Table of mean nearest-neighbour distance and density for crystals of three elements

The table lists mean nearest-neighbour distance and density for 9 crystals of three elements, calculated at the Stillinger-Weber level with LAMMPS.

| crystal | structure | mean nearest-neighbour distance (Å) | density (g/cm³) |
|---|---|---|---|
| ZnCd2Te3 | Pm | 2.710 | 5.8 |
| ZnCd2Te3 | Cc | 2.702 | 5.8 |
| Hg3Te2Se | Imm2 | 2.693 | 8.2 |
| Cd4TeS3 | Amm2 | 2.560 | 5.2 |
| Cd3SeS2 | Imm2 | 2.542 | 5.2 |
| Zn6Te5S | C2 | 2.526 | 5.5 |
| Zn2TeS | P6_3mc | 2.440 | 5.0 |
| Zn4TeS3 | Cm | 2.398 | 4.5 |
| CdZnS2 | P6_3mc | 2.386 | 4.5 |

Crystals with a higher density mostly have a larger mean nearest-neighbour distance as well, though not without exception. Compare Hg3Te2Se with ZnCd2Te3 (Pm): the density is 8.2 g/cm³ against 5.8 g/cm³, while the mean nearest-neighbour distance is 2.693 Å against 2.710 Å, so the mean nearest-neighbour distance of Hg3Te2Se is smaller despite its higher density. The mean density is 5.0 g/cm³ for the 6 crystals that contain sulfur and 6.6 g/cm³ for all others.